Consider the following 9 crystals that contain cobalt. Their net spin moment per atom and density of states near the Fermi level were calculated using CP2K at the PBE level, and the results are given in the table. Before these calculations were made, each structure was relaxed using PBEsol.

```
crystal            structure  net moment per atom (μB)  DOS within 0.2 eV of the Fermi level (states/eV per atom)
Fe2Co4AgSi              R-3m                       1.2                                                        0.5
CoPd                    R-3m                       1.1                                                        1.0
Co2CuPt                 Pmmm                       1.0                                                        1.0
CoCu               CsCl type                       0.8                                                        0.8
Co2Cu3                  Immm                       0.7                                                        1.0
KCoF3       cubic perovskite                       0.6                                                        0.9
FeCo3Si4                  R3                       0.1                                                        0.6
CoPtMo6                 Pm-3                       0.0                                                        1.3
VCo2N3                 P-3m1                       0.0                                                        0.9
```

Setting the net spin moment per atom against the density of states near the Fermi level, we find no consistent pattern in these crystals.